Calculations with AM05 in SIESTA 5.4.2 gave the density, mean nearest-neighbour distance and band gap of the 7 crystals of space group P-4m2 that contain nitrogen in this table.

| crystal | density (g/cm³) | mean nearest-neighbour distance (Å) | band gap (eV) |
|---|---|---|---|
| GaBN2 | 5.34 | 1.708 | 3.06 |
| GaAlN2 | 4.71 | 1.913 | 2.88 |
| Al2GaInN4 | 5.13 | 1.946 | 1.84 |
| KMgScN2 | 2.37 | 2.303 | 1.63 |
| ScInN2 | 5.19 | 2.116 | 1.34 |
| YGaN2 | 5.29 | 2.077 | 0.39 |
| In2PN | 5.56 | 2.315 | 0.00 |

As a tendency, the mean nearest-neighbour distance is smaller where the band gap is larger. KMgScN2 breaks this tendency: its band gap is larger than that of YGaN2 (1.63 eV against 0.39 eV), yet its mean nearest-neighbour distance is larger (2.303 Å against 2.077 Å). The largest mean nearest-neighbour distance belongs to In2PN, at 2.315 Å, and the smallest mean nearest-neighbour distance to GaBN2, at 1.708 Å.

With AM05, band gaps usually come out smaller than measured.